Here we give the volume per atom and Poisson's ratio of 9 crystals that contain chromium. The values come from PET-OMat-S calculations in UPET.

```
crystal           volume per atom (Å³)  Poisson's ratio
VCrBi2 (P-3m1)                    23.1             0.31
MnCrInCu (P4mm)                   16.0             0.32
Nb5Cr4W (P4/mmm)                  15.4             0.40
HfTa2CrN4 (P3m1)                  13.0             0.39
Cr6GaSi (R-3m)                    12.5             0.23
HfCrN2 (P-6)                      10.7             0.30
NbVCrN3 (P-62m)                   10.1             0.30
CrWMo2N4 (P-3m1)                   9.7             0.25
VCrW2N4 (P2/m)                     9.4             0.22
```

The table shows a trend. When the volume per atom is larger, the Poisson's ratio is mostly higher too. Compare VCrBi2 and Nb5Cr4W: volume per atom 23.1 Å³ and 15.4 Å³, Poisson's ratio 0.31 and 0.40. Here the crystal with the larger volume per atom has the lower Poisson's ratio, against the trend. A calculated result does not mean the crystal can be made. Some of the crystals here are known only on paper.